The values in this table were calculated, not taken from elsewhere: surface energy and mean nearest-neighbour distance for 11 films with (110) faces that contain carbon, from SevenNet-l3i5 runs in SevenNet.

```
crystal       crystal structure    film  surface energy (J/m²)  mean nearest-neighbour distance (Å)
NbC(110)              rock salt   7.9 Å                   2.54                               2.1762
TaC(110)            zinc blende   5.1 Å                   1.88                               2.0560
Mo6C5(110)                 C2/m   4.4 Å                   1.76                               2.0413
TiC(110)            zinc blende  11.7 Å                   1.75                               2.0066
TiNbC2(110)              P4/mmm   8.8 Å                   1.74                               2.1389
TaVC2(110)               P4/mmm  10.8 Å                   1.67                               2.0941
TiVC2(110)               P4/mmm  10.5 Å                   1.65                               2.0743
Fe3C2(110)               I4/mmm   6.0 Å                   0.93                               1.9254
Th3B2C3(110)               P2/m   5.2 Å                   0.73                               1.9494
SrCO3(110)                 Pnma   5.6 Å                   0.49                               1.5174
CaC2(110)                I4/mmm  16.2 Å                   0.33                               1.6983
```

- NbC(110) had the highest surface energy in the table (2.54 J/m²), and CaC2(110) had the lowest surface energy (0.33 J/m²).
- There was a general tendency for a higher surface energy to go with a larger mean nearest-neighbour distance.
- This did not hold for TaC(110) compared with TiNbC2(110). With a higher surface energy of 1.88 J/m² against 1.74 J/m², TaC(110) still had a smaller mean nearest-neighbour distance, 2.0560 Å against 2.1389 Å.